Crystals of two elements: elastic constant C44, Young's modulus, Poisson's ratio and elastic constant C11

This table gives the elastic constant C44, Young's modulus, Poisson's ratio and elastic constant C11 of 15 crystals of two elements. The figures were calculated, using TPSS within VASP 6.6.1.

| crystal | structure | C44 (GPa) | Young's modulus (GPa) | Poisson's ratio | C11 (GPa) |
|---|---|---|---|---|---|
| CdSe | zinc blende | 21.54 | 41 | 0.381 | 68 |
| BaI2 | fluorite | 5.13 | 20 | 0.326 | 37 |
| BaCl2 | fluorite | 10.22 | 33 | 0.315 | 52 |
| InAs | zinc blende | 33.33 | 64 | 0.287 | 72 |
| InP | zinc blende | 41.19 | 79 | 0.281 | 87 |
| SnSe | rock salt | 16.36 | 73 | 0.266 | 134 |
| KI | rock salt | 3.65 | 13 | 0.264 | 21 |
| AlP | zinc blende | 62.92 | 122 | 0.263 | 129 |
| AlSb | zinc blende | 37.56 | 74 | 0.260 | 79 |
| AlAs | zinc blende | 53.12 | 103 | 0.257 | 107 |
| NaBr | rock salt | 9.37 | 28 | 0.242 | 38 |
| NaCl | rock salt | 11.79 | 34 | 0.234 | 44 |
| GaAs | zinc blende | 52.80 | 103 | 0.231 | 103 |
| SnTe | rock salt | 15.44 | 68 | 0.231 | 123 |
| GaP | zinc blende | 67.57 | 129 | 0.228 | 128 |

There is a tendency, rather than a strict rule, for a higher elastic constant C11 to accompany a higher Young's modulus. One case running against this is SnSe, whose elastic constant C11 (134 GPa) exceeds that of AlAs (107 GPa) while its Young's modulus (73 GPa) is lower than that of AlAs (103 GPa). The elastic constant C11 ranges from 21 GPa for KI up to 134 GPa for SnSe.